Computed shear modulus, lattice parameter a, elastic constant C11 and longitudinal speed of sound of crystals with the cubic perovskite structure

For 6 crystals with the cubic perovskite structure, the table gives shear modulus, lattice parameter a, elastic constant C11 and longitudinal speed of sound. The values come from PBE+U calculations run in VASP 6.6.1.

| crystal | shear modulus (GPa) | a (Å) | C11 (GPa) | longitudinal speed of sound (km/s) |
|---|---|---|---|---|
| TiSnO3 | 86.92 | 3.966 | 287.6 | 7.1 |
| HfSnO3 | 82.74 | 4.137 | 324.9 | 5.9 |
| ZrSnO3 | 73.39 | 4.173 | 297.2 | 6.6 |
| CsMgF3 | 36.24 | 4.247 | 94.0 | 4.9 |
| CsMnF3 | 29.40 | 4.398 | 94.3 | 4.5 |
| CsCaF3 | 26.81 | 4.583 | 92.9 | 4.6 |

TiSnO3 and CsMnF3 mark the two ends of the range in longitudinal speed of sound, with 7.1 km/s and 4.5 km/s. Crystals with a larger lattice parameter a mostly have a lower longitudinal speed of sound.

Compare ZrSnO3 with HfSnO3. ZrSnO3 has the larger lattice parameter a, 4.173 Å against 4.137 Å, and still its longitudinal speed of sound of 6.6 km/s is higher than the 5.9 km/s of HfSnO3. The mean longitudinal speed of sound is 6.5 km/s among the 3 crystals that contain oxygen and 4.7 km/s among the others.